### The volume per atom, Debye temperature and shear modulus of crystals of space group Pmm2

The table below lists the volume per atom, Debye temperature and shear modulus of 10 crystals of space group Pmm2, all calculated with r2SCAN in the unnamed plane-wave code.

```
crystal        volume per atom (Å³)  elastic Debye temperature (K)  shear modulus (GPa)
InCuSeS                       22.84                         256.74                 25.0
Al3In3Sb2AsP3                 26.08                         311.49                 34.5
Si7Sn                         21.71                         527.43                 60.2
GaIn5N6                       14.84                         406.60                 61.0
TiAl3                         15.95                         596.08                 69.3
Nb5VCoRh                      16.03                         426.41                 91.5
BaSrHfTiO6                    13.42                         525.36                 96.8
NbV5CoRh                      13.52                         515.03                106.6
CuIrW2                        14.36                         338.77                109.4
TaMoC2                        10.91                         593.86                181.1
```

Broadly speaking, the shear modulus falls as the volume per atom rises, though there are some exceptions. Nb5VCoRh goes against this. Its volume per atom is larger than that of GaIn5N6 (16.03 Å³ against 14.84 Å³), yet its shear modulus is higher (91.5 GPa against 61.0 GPa). If the table is split into the 3 crystals that contain indium and the remainder, the mean shear modulus is 40.2 GPa for the first group and 102.1 GPa for the second.